For 7 crystals of space group P-3m1 that contain nitrogen, we calculate the density and volume per atom with LDA, running the calculations in VASP 6.6.1, and collect the results in the table below. The formula alone fixes the mean atomic mass, so this column is not a computed result.

```
crystal	density (g/cm³)	volume per atom (Å³)	mean atomic mass (u)
Be3N2	3.0	6.2	11.0
ZnPb2N2	8.6	19.6	101.6
ScTaN	9.9	13.5	80.0
Li2HfN2	7.8	9.4	44.1
Mg2PbN2	6.7	14.0	56.8
Ta3N	16.2	14.3	139.2
Li2RuN2	5.7	8.4	28.6
```

Where the mean atomic mass is higher, the density tends to be higher too. Compare ZnPb2N2 with ScTaN. The mean atomic mass is higher for ZnPb2N2, 101.6 u against 80.0 u, and still the density of ZnPb2N2 is lower: 8.6 g/cm³ against 9.9 g/cm³. Although its atoms are heavier, ZnPb2N2 is less dense than ScTaN. Density equals mean atomic mass over volume per atom, and each atom of ZnPb2N2 occupies 19.6 Å³, compared with 13.5 Å³ in ScTaN. That extra room explains the difference. The density ranges from 3.0 g/cm³ for Be3N2 up to 16.2 g/cm³ for Ta3N.